Calculated maximum atomic spin moments for crystals of three elements

For 17 crystals of three elements, maximum atomic spin moments were calculated with LDA using FLEUR. The results are listed below. All structures had been relaxed with PBEsol before these calculations. Unlike the other columns, mean atomic mass follows from the formula alone.

```
crystal                    max. spin moment of an atom (μB)  mean atomic mass (u)
VGaPt2 (Heusler)                                        1.1                127.71
Fe7NiPt8 (Cmmm)                                         2.8                125.64
GdAgGe (P-62m)                                          6.9                112.58
FeCoSn2 (P6/mmm)                                        1.6                 88.05
FeNiSn2 (P6/mmm)                                        1.5                 87.99
LaCrGe3 (P6_3/mmc)                                      1.2                 81.76
CoCuAg (Imm2)                                           1.5                 76.78
Ta2CrC3 (Immm)                                          1.6                 74.99
Fe3Ni8Rh (C2/m)                                         2.8                 61.67
Co4Ni5Cu3 (Pmm2)                                        1.6                 59.99
Al3Co4Ge (Pmmm)                                         0.0                 48.66
ZrFe6Si6 (P6/mmm)                                       1.0                 45.75
Al4CoNi3 (Im-3m)                                        0.0                 42.87
SrMnO3 (cubic perovskite)                               2.4                 38.11
FeNiO2 (C2/m)                                           3.2                 36.63
Cr2CuO3 (C2/m)                                          2.9                 35.92
TiAl3N4 (P-43m)                                         0.0                 23.11
```

Mean maximum atomic spin moment is 0.0 μB for the 3 crystals that contain aluminium and 2.3 μB for the rest. Knowing maximum atomic spin moment gives no clear indication of mean atomic mass for these crystals.